Calculated density of states near the Fermi level and Fermi velocity of crystals of two elements

This table lists the density of states near the Fermi level and Fermi velocity of 9 crystals of two elements, which I calculated with PBEsol in FLEUR. I took the crystal structures as relaxed with PBE and did not relax them again. The mean atomic mass is not a result of the calculations. It follows directly from each formula.

| crystal | structure | DOS within 0.2 eV of the Fermi level (states/eV per atom) | mean atomic mass (u) | mean Fermi velocity (×10⁵ m/s) |
|---|---|---|---|---|
| CdAu | CsCl type | 0.25 | 155 | 14.955 |
| TiTa | Cmmm | 1.81 | 114 | 3.482 |
| ScTa | P4/mmm | 1.30 | 113 | 3.185 |
| CoMo2 | fluorite | 1.37 | 84 | 3.213 |
| MgAg | CsCl type | 0.29 | 66 | 12.604 |
| ScSe | rock salt | 0.64 | 62 | 6.317 |
| ScGa | CsCl type | 0.47 | 57 | 4.064 |
| Al3Co | R-3m | 0.51 | 35 | 5.141 |
| VC | rock salt | 0.56 | 31 | 4.664 |

On the whole, a higher density of states near the Fermi level goes with a lower Fermi velocity in this table. Compare ScSe with ScGa. With 0.64 states/eV per atom against 0.47 states/eV per atom, ScSe has a higher density of states near the Fermi level, yet its Fermi velocity of 6.317 ×10⁵ m/s is higher than the 4.064 ×10⁵ m/s of ScGa. The tendency likewise fails for TiTa against ScTa. The density of states near the Fermi level is higher for TiTa (1.81 states/eV per atom) than for ScTa (1.30 states/eV per atom), while the Fermi velocity is higher for TiTa (3.482 ×10⁵ m/s) than for ScTa (3.185 ×10⁵ m/s).